### Mean nearest-neighbour distance and effective electron mass across crystals that contain germanium

Below are mean nearest-neighbour distance and effective electron mass of 9 crystals that contain germanium. The values come from GFN1-xTB calculations run in tblite. Atomic masses were taken from the formulas. They are not calculation output.

```
crystal      structure  mean atomic mass (u)  mean nearest-neighbour distance (Å)  electron mass (mₑ)
Ge4PbC5            R3m                  55.8                                2.004                0.34
SiGe3C4          P-43m                  36.8                                1.957                0.52
Si3GePbC5          R3m                  42.4                                1.950                0.43
Si9Ge2PbC12       P3m1                  31.2                                1.945                0.48
Si5GeC6           P31m                  23.8                                1.942                0.51
Si2GeC3         P6_3mc                  27.5                                1.941                0.62
Si2GeN4             Pm                  26.4                                1.784                0.88
Si2GeN4         P2_1/m                  26.4                                1.774                0.98
GeC7                Cm                  19.6                                1.595                0.72
```

As a rule, the mean nearest-neighbour distance is smaller in crystals whose effective electron mass is larger. The tendency does not hold for SiGe3C4 and Si9Ge2PbC12. Despite a larger effective electron mass (0.52 mₑ against 0.48 mₑ), SiGe3C4 has a larger mean nearest-neighbour distance, 1.957 Å against 1.945 Å. Effective electron mass is largest for Si2GeN4 (P2_1/m), at 0.98 mₑ, and smallest for Ge4PbC5, at 0.34 mₑ.